### The minimum direct gaps of crystals of two elements

Listed in the table are the minimum direct gaps of 19 crystals of two elements, computed with PBEsol+D3(BJ) using the GPAW code. The structures used here were not relaxed with the same method. They had been relaxed with PBEsol first. The mean atomic mass comes straight from the formula. It is not an output of the calculations.

```
crystal,structure,mean atomic mass (u),minimum direct gap (eV)
GaP,Pa-3,50,0.24
InP,zinc blende,73,0.62
SnO2,rutile,50,0.68
InSe,Pnnm,97,1.04
ZnSe,zinc blende,72,1.28
GaN,zinc blende,42,1.84
SiO2,fluorite,20,1.87
GaN,wurtzite,42,2.01
Ge3N4,P6_3/m,39,2.11
ZnO,rock salt,41,2.21
BaH2,Pnma,46,3.14
Si3N4,Fd-3m,20,3.31
GeO2,P4_12_12,35,3.39
La2O3,P-3m1,65,3.87
SiC,zinc blende,20,4.52
SiO2,Cc,20,6.36
BeO,zinc blende,13,7.38
BeO,wurtzite,13,7.44
BN,zinc blende,12,8.82
```

In this set, BN has the largest minimum direct gap: 8.82 eV. GaP lies at the other end, with 0.24 eV. A rough rule holds in this set. A higher mean atomic mass tends to come with a smaller minimum direct gap. Treat it as a tendency only. Not every pair follows the trend. For La2O3 the mean atomic mass is 65 u and the minimum direct gap is 3.87 eV. For SiO2 (fluorite) they are 20 u and 1.87 eV. So La2O3 has the higher mean atomic mass, but its minimum direct gap is larger. Now group the crystals. Take the 3 that contain gallium. Their minimum direct gap averages 1.36 eV. For the rest, the average is 3.63 eV.